### Table of crystals that contain fluorine with longitudinal speed of sound, elastic constant C12 and formation energy

The numbers below are calculated, not measured: longitudinal speed of sound, elastic constant C12 and formation energy for 12 crystals that contain fluorine, obtained with SevenNet-0 in SevenNet 0.13.0.

```
crystal              longitudinal speed of sound (km/s)  C12 (GPa)  formation energy (eV/atom)
CaHfO2F2 (R3m)                                     5.65        109                       -3.58
CdSnF4 (R-3m)                                      4.37         73                       -2.18
Ba3Y2O5F2 (I4/mmm)                                 5.08         70                       -3.30
Ba3CaMg2B3O9F3 (R3)                                5.15         69                       -3.01
Sr2TiN2F2 (I4/mmm)                                 5.57         61                       -2.22
LiTlF4 (R-3m)                                      3.52         61                       -2.11
LiScF4 (R-3m)                                      5.47         51                       -3.48
K2LiAlF6 (Fm-3m)                                   5.31         41                       -3.20
Cs2SnPbF6 (P4/mmm)                                 3.50         24                       -2.48
K2TiF6 (P-3m1)                                     3.68         21                       -3.25
Ag2SiF6 (Fm-3m)                                    2.57         20                       -2.16
CsNaBeF4 (P6_3)                                    3.41         19                       -3.01
```

The highest elastic constant C12 in the table belongs to CaHfO2F2 (109 GPa). The lowest belongs to CsNaBeF4 (19 GPa). On the whole, elastic constant C12 and longitudinal speed of sound rise together here. Where the elastic constant C12 is higher, the longitudinal speed of sound is usually higher as well. CdSnF4 and LiScF4 go against the trend. The elastic constant C12 is higher for CdSnF4 (73 GPa versus 51 GPa), but the longitudinal speed of sound of CdSnF4 (4.37 km/s) is lower than that of LiScF4 (5.47 km/s). The 3 crystals that contain oxygen have a mean elastic constant C12 of 83 GPa, and the rest have a mean of 41 GPa.